## Table of effective hole mass, effective electron mass and mean nearest-neighbour distance for crystals of space group Imm2

We ran PBEsol calculations in VASP on 9 crystals of space group Imm2, and the table shows the resulting effective hole mass, effective electron mass and mean nearest-neighbour distance.

```
crystal,hole mass (mₑ),electron mass (mₑ),mean nearest-neighbour distance (Å)
Mg2CdSnO4,0.44,0.769,2.04
Zn5Te4Se,0.19,0.085,2.56
ZrTiPb2O6,0.50,0.812,2.04
AlBi3O6,0.86,0.751,2.07
Zn4CdSe4S,0.26,0.095,2.41
Ga2InAs2P,0.09,0.032,2.45
HfTiPb2O6,0.49,0.849,2.04
SiGe,0.15,0.255,2.38
Hg2SiH2O5,2.07,0.312,1.52
```

As a rule of thumb for this table, a larger effective electron mass goes along with a smaller mean nearest-neighbour distance, though not in every case. The tendency does not hold for Mg2CdSnO4 and Hg2SiH2O5. Although the effective electron mass of Mg2CdSnO4 is larger (0.769 mₑ against 0.312 mₑ), its mean nearest-neighbour distance is larger than that of Hg2SiH2O5 (2.04 Å against 1.52 Å). Looking at the effective electron mass, the values span from 0.032 mₑ for Ga2InAs2P to 0.849 mₑ for HfTiPb2O6.